### Results for crystals that contain selenium: elastic constant C11, formation energy, volume per atom and density

For 16 crystals that contain selenium, we calculated the elastic constant C11, formation energy, volume per atom and density with PBEsol, using GPAW 26.7.0. The results are collected in the table below.

| crystal | C11 (GPa) | formation energy (eV/atom) | volume per atom (Å³) | density (g/cm³) |
|---|---|---|---|---|
| LiY3Se2S3 (P-62m) | 57 | -1.479 | 33.653 | 2.894 |
| SrLi4Se2I2 (P4/mmm) | 43 | -1.374 | 27.669 | 3.515 |
| Ca3SeO2 (P-3m1) | 147 | -2.523 | 17.020 | 3.760 |
| MgAl2Se4 (spinel) | 86 | -0.955 | 22.110 | 4.229 |
| CaZrSeO2 (P4/mmm) | 316 | -2.539 | 18.060 | 4.455 |
| Zn2CdSeS2 (I-4m2) | 110 | -0.701 | 21.966 | 4.867 |
| Y4AsPSe3 (P-6m2) | 94 | -1.422 | 26.431 | 4.875 |
| ZnSnSeS (P3m1) | 86 | -0.456 | 24.945 | 4.911 |
| Cd2SeS (I-42d) | 70 | -0.601 | 26.239 | 5.314 |
| Zn3CdSe4 (P-43m) | 82 | -0.631 | 23.680 | 5.474 |
| LuBSe3 (R-3c) | 112 | -0.804 | 23.608 | 5.946 |
| Cd2HgSeS2 (P3m1) | 86 | -0.471 | 26.039 | 6.043 |
| MgHg2SeS2 (I-4m2) | 85 | -0.614 | 25.572 | 6.154 |
| Cd2Hg2SeS3 (P3m1) | 80 | -0.424 | 25.939 | 6.411 |
| GaCuHg2Se4 (I-4) | 77 | -0.346 | 25.096 | 7.033 |
| TaSe4 (P4/mcc) | 123 | -0.549 | 22.050 | 7.483 |

The elastic constant C11 ranges from 43 GPa for SrLi4Se2I2 to 316 GPa for CaZrSeO2. Broadly, where the volume per atom is larger, the elastic constant C11 is lower. Compare Y4AsPSe3 and Zn3CdSe4. Y4AsPSe3 has the larger volume per atom, 26.431 Å³ against 23.680 Å³, yet the elastic constant C11 of Y4AsPSe3, at 94 GPa, is higher than the 82 GPa of Zn3CdSe4.